The table below gives the mean nearest-neighbour distance, bulk modulus and elastic constant C33 for 7 crystals that contain strontium. All numbers come from SevenNet-0 calculations run in SevenNet.

```
crystal,mean nearest-neighbour distance (Å),bulk modulus (GPa),C33 (GPa)
Sr4As2O (I4/mmm),2.7599,42,74
Sr2TiNbS6 (P4/mmm),2.5490,61,113
Sr2TiN2F2 (I4/mmm),2.2524,87,101
Sr2ZrIrO6 (P4/mmm),2.1920,152,295
Sr2IrSnO6 (P4/mmm),2.1852,145,272
Sr2RuSnO6 (P4/mmm),2.1788,143,249
Sr2HfTiO6 (P4/m),2.1339,162,337
```

The table spans values of the elastic constant C33 from 74 GPa to 337 GPa. The top value is found for Sr2HfTiO6. The bottom value is found for Sr4As2O. Most crystals with a higher bulk modulus also show a higher elastic constant C33. This does not have to hold for every pair. Comparing Sr2TiN2F2 and Sr2TiNbS6 shows an exception. The bulk modulus is higher for Sr2TiN2F2 (87 GPa) than for Sr2TiNbS6 (61 GPa). The elastic constant C33, however, is lower for Sr2TiN2F2 (101 GPa) than for Sr2TiNbS6 (113 GPa).